Below you will find 8 crystals of space group R-3m that contain sulfur with their band gap, density and mean nearest-neighbour distance, all of them computed with rev-vdW-DF2 in VASP.

| crystal | band gap (eV) | density (g/cm³) | mean nearest-neighbour distance (Å) |
|---|---|---|---|
| GeSb2Te2S2 | 0.00 | 5.840 | 2.86 |
| Bi2Sb2S3 | 0.00 | 6.565 | 2.84 |
| PbSnS2 | 0.00 | 6.346 | 2.93 |
| Ga2GeS4 | 0.00 | 4.206 | 2.48 |
| InPbS | 0.00 | 6.728 | 2.70 |
| Bi2Se2S | 0.17 | 7.232 | 2.89 |
| Pb2SeS | 0.36 | 7.821 | 3.01 |
| ZnGa2S4 | 0.90 | 3.866 | 2.29 |

The lowest density belongs to ZnGa2S4, at 3.866 g/cm³. The highest belongs to Pb2SeS, at 7.821 g/cm³. As a rule, a larger mean nearest-neighbour distance goes with a higher density in this table, with some exceptions. Compare GeSb2Te2S2 and InPbS: the mean nearest-neighbour distance is larger for GeSb2Te2S2 (2.86 Å, against 2.70 Å), but the density is lower (5.840 g/cm³, against 6.728 g/cm³). If you separate the 3 crystals that contain lead from the others, the mean density comes to 6.965 g/cm³ for them and 5.542 g/cm³ for the rest.